The table below lists the lattice parameter b, maximum zone-centre phonon frequency without LO shift and density of 6 crystals of space group Imm2 that contain iodine, all calculated with PET-OMAD-S in UPET.

<table>
<tr><th>crystal</th><th>b (Å)</th><th>max. phonon at Γ, no LO shift (cm⁻¹)</th><th>density (g/cm³)</th></tr>
<tr><td>CsRbGeI5Br</td><td>7.852</td><td>180</td><td>4.835</td></tr>
<tr><td>NbSbAs2I2</td><td>8.688</td><td>258</td><td>5.702</td></tr>
<tr><td>NbBiAs2I2</td><td>8.790</td><td>252</td><td>6.305</td></tr>
<tr><td>NbAs2PI2</td><td>7.957</td><td>330</td><td>5.535</td></tr>
<tr><td>CsRbPbI5Br</td><td>8.071</td><td>131</td><td>5.005</td></tr>
<tr><td>CsRbSiI5Br</td><td>7.891</td><td>308</td><td>4.645</td></tr>
</table>

The lattice parameter b ranges from 7.852 Å for CsRbGeI5Br up to 8.790 Å for NbBiAs2I2. Crystals with a higher density mostly have a larger lattice parameter b as well.

Not every pair follows this. Although CsRbGeI5Br has a higher density than CsRbSiI5Br (4.835 g/cm³ against 4.645 g/cm³), its lattice parameter b is smaller (7.852 Å against 7.891 Å). The 3 crystals that contain niobium have a mean lattice parameter b of 8.478 Å. The others have a mean of 7.938 Å.